# Transverse speed of sound, lattice parameter a, band gap and lattice parameter b across crystals of space group Pnnm, calculated values

The transverse speed of sound, lattice parameter a, band gap and lattice parameter b of 8 crystals of space group Pnnm are tabulated below. I obtained them from calculations with PBE, carried out in CP2K.

| crystal | transverse speed of sound (km/s) | a (Å) | band gap (eV) | b (Å) |
|---|---|---|---|---|
| OsP2 | 4.2 | 5.123 | 0.8 | 5.92 |
| RuSe2 | 3.3 | 4.952 | 0.6 | 6.04 |
| OsAs2 | 3.3 | 5.491 | 0.5 | 6.27 |
| RuP2 | 4.8 | 5.144 | 0.5 | 5.93 |
| FeP2 | 5.5 | 4.964 | 0.4 | 5.65 |
| FeSe2 | 3.6 | 4.834 | 0.4 | 5.81 |
| FeAs2 | 3.9 | 5.327 | 0.3 | 6.02 |
| PtAs2 | 2.6 | 4.871 | 0.0 | 6.09 |

Crystals with a higher transverse speed of sound tend to have a smaller lattice parameter b, though not in every case. One exception is RuP2: its transverse speed of sound is higher than that of FeSe2 (4.8 km/s against 3.6 km/s), yet its lattice parameter b is larger (5.93 Å against 5.81 Å).